**Crystals with the zinc-blende structure: elastic constant C11, Debye temperature, lattice parameter a and Poisson's ratio**

The table listed the elastic constant C11, Debye temperature, lattice parameter a and Poisson's ratio of 11 crystals with the zinc-blende structure, calculated with PET-OMAD-S in UPET.

| crystal | C11 (GPa) | elastic Debye temperature (K) | a (Å) | Poisson's ratio |
|---|---|---|---|---|
| BN | 708.0 | 1775.31 | 3.605 | 0.1458 |
| GeC | 310.6 | 703.56 | 4.564 | 0.1848 |
| BP | 300.2 | 967.84 | 4.519 | 0.1720 |
| BAs | 243.3 | 623.77 | 4.778 | 0.1825 |
| BSb | 168.1 | 427.11 | 5.223 | 0.2108 |
| GaP | 119.0 | 400.79 | 5.438 | 0.2587 |
| SiSn | 83.8 | 285.63 | 5.993 | 0.2722 |
| MgS | 69.2 | 346.09 | 5.650 | 0.3567 |
| CuBr | 61.1 | 164.93 | 5.587 | 0.4118 |
| GaBi | 50.7 | 151.82 | 6.326 | 0.3286 |
| HgTe | 42.5 | 108.64 | 6.521 | 0.3921 |

Crystals with a higher Poisson's ratio tended to have a lower elastic constant C11. An exception was GeC: its Poisson's ratio of 0.1848 was higher than the 0.1720 of BP, yet its elastic constant C11, 310.6 GPa, was higher than that of BP, 300.2 GPa. Of the crystals listed, CuBr had the highest Poisson's ratio, 0.4118, and BN had the lowest Poisson's ratio, 0.1458. The series BN 0.1458, BP 0.1720, BAs 0.1825, BSb 0.2108 showed the Poisson's ratio increasing steadily as one element moved down its group. Divided into the 4 crystals that contain boron and the remaining ones, the table gave mean values of Poisson's ratio of 0.1778 and 0.3150.